**Formation energy and mean nearest-neighbour distance across crystals of three elements**

For this table we took 15 crystals of three elements and ran rev-vdW-DF2 calculations in Quantum ESPRESSO 7.5 to get their formation energy and mean nearest-neighbour distance.

| crystal | formation energy (eV/atom) | mean nearest-neighbour distance (Å) |
|---|---|---|
| BePbF4 (Pnma) | −2.92 | 1.691 |
| ZrHfS4 (P-3m1) | −1.73 | 2.558 |
| ScBN2 (P-62m) | −0.96 | 1.633 |
| Al2Ge2S5 (P-3m1) | −0.77 | 2.519 |
| InBi3S6 (R3m) | −0.51 | 2.743 |
| Sn2AsBr (Pmn2_1) | −0.42 | 2.786 |
| Sn3Se5S (P3m1) | −0.37 | 2.716 |
| Ti2Ge2Te5 (P-3m1) | −0.35 | 2.821 |
| Sc2GeTe4 (R-3m) | −0.29 | 2.820 |
| W2Te3Se (P3m1) | −0.13 | 2.681 |
| Sb2Te2Se3 (C2/m) | −0.05 | 2.757 |
| Ge2As2Te5 (P-3m1) | −0.03 | 2.905 |
| AlB2Sb3 (Fmm2) | 0.79 | 2.216 |
| GePb4C3 (P6_3mc) | 1.25 | 2.368 |
| GePbC2 (P-6m2) | 1.64 | 2.042 |

The mean nearest-neighbour distances and formation energies in the table did not line up in any clear way. For formation energy, the range ran from −2.92 eV/atom for BePbF4 up to 1.64 eV/atom for GePbC2.